For 9 crystals that contain gallium, the densities of states near the Fermi level were determined by calculation. The method was r2SCAN and the code was VASP. The calculations employ structures relaxed in advance with PBEsol. The mean atomic mass requires no calculation, as it is fixed by the chemical formula.

```
crystal     structure  DOS within 0.2 eV of the Fermi level (states/eV per atom)  mean atomic mass (u)
GaGeBiSe4       I-4m2                                                       0.13                  95.3
GaMo2C       P6_3/mmc                                                       0.52                  68.4
Al2GaInNi4       Pmmm                                                       0.41                  59.2
Ga3SbN4         P-43m                                                       0.22                  48.4
Zr2Al3Ga3       I-4m2                                                       0.24                  59.1
Zr2GaBi          Amm2                                                       0.33                 115.3
NbGa3          I4/mmm                                                       0.13                  75.5
Zn2GaInNi4       Pmmm                                                       0.52                  68.8
Mn3GaCo3Pb       P4mm                                                       0.74                  77.3
```

No clear relationship between the density of states near the Fermi level and the mean atomic mass emerges from this table. The synthesisability of all these crystals cannot be assessed from such calculations, and certain of them are known only as hypothetical structures.